The table below holds the band gap and electron affinity of 10 films with (110) faces. All values were calculated with revTPSS in VASP 6.6.1. Before these calculations, the structures were relaxed with PBE.

| crystal | crystal structure | film | band gap (eV) | electron affinity (eV) |
|---|---|---|---|---|
| YSc2GaN4(110) | – | 10 Å, Ga at the surface | 0.29 | 4.422 |
| PbSe(110) | rock salt | 11.0 Å | 0.20 | 4.296 |
| InN(110) | zinc blende | 3.6 Å | 1.21 | 4.222 |
| SiGeO4(110) | C222_1 | 15.2 Å | 4.15 | 4.161 |
| InP(110) | zinc blende | 12.6 Å | 1.13 | 4.059 |
| TiPtSi(110) | half-Heusler | 10.4 Å | 0.18 | 3.985 |
| LiInTe2(110) | I-42d | 13.8 Å | 1.80 | 3.894 |
| YSc2InN4(110) | – | 10 Å, In at the surface | 0.40 | 3.694 |
| YSc2In2N5(110) | I4mm | 4.7 Å | 0.26 | 3.440 |
| YScInN3(110) | I4mm | 9.5 Å | 0.78 | 2.901 |

In the table, the largest electron affinity belongs to YSc2GaN4(110) (4.422 eV) and the smallest electron affinity to YScInN3(110) (2.901 eV). In this table, the band gap and the electron affinity show no clear connection. For the 6 crystals that contain indium, the electron affinity averages 3.702 eV. The remaining crystals average 4.216 eV.